For 13 crystals of space group Pnma, the effective electron mass and minimum direct gap were calculated with r2SCAN in VASP. The results are listed in the table below. The mean atomic masses are determined by the formulas, not by the calculations.

| crystal | mean atomic mass (u) | electron mass (mₑ) | minimum direct gap (eV) |
|---|---|---|---|
| NaTaO3 | 50.39 | 1.435 | 2.710 |
| LaLuS3 | 82.01 | 1.153 | 2.660 |
| KTaO3 | 53.61 | 0.925 | 2.232 |
| CaF2 | 26.02 | 0.581 | 8.667 |
| LiZnF3 | 25.86 | 0.555 | 4.857 |
| Na3PO4 | 20.49 | 0.527 | 4.528 |
| NaZnF3 | 29.07 | 0.499 | 4.612 |
| LaInO3 | 60.35 | 0.472 | 3.485 |
| GaPO4 | 27.45 | 0.434 | 4.702 |
| Lu2S3 | 89.22 | 0.433 | 1.019 |
| Ag3PO4 | 52.32 | 0.415 | 0.590 |
| TlPbI3 | 158.46 | 0.347 | 2.835 |
| Bi2Se3 | 130.97 | 0.297 | 1.272 |

The minimum direct gap ranges from 0.590 eV for Ag3PO4 to 8.667 eV for CaF2. Sorted by mean atomic mass, the crystals fall roughly into the reverse order by minimum direct gap. A higher mean atomic mass usually comes with a smaller minimum direct gap. The tendency does not hold for TlPbI3 and Ag3PO4. The mean atomic mass of TlPbI3, 158.46 u, is higher than that of Ag3PO4, 52.32 u, but its minimum direct gap, 2.835 eV, is larger than the 0.590 eV of Ag3PO4. Although the mean atomic mass of CaF2 (26.02 u) is close to that of LiZnF3 (25.86 u), the minimum direct gap of CaF2 is 8.667 eV, clearly different from the 4.857 eV of LiZnF3. The 3 crystals that contain fluorine have a mean minimum direct gap of 6.045 eV. For the others the mean is 2.603 eV.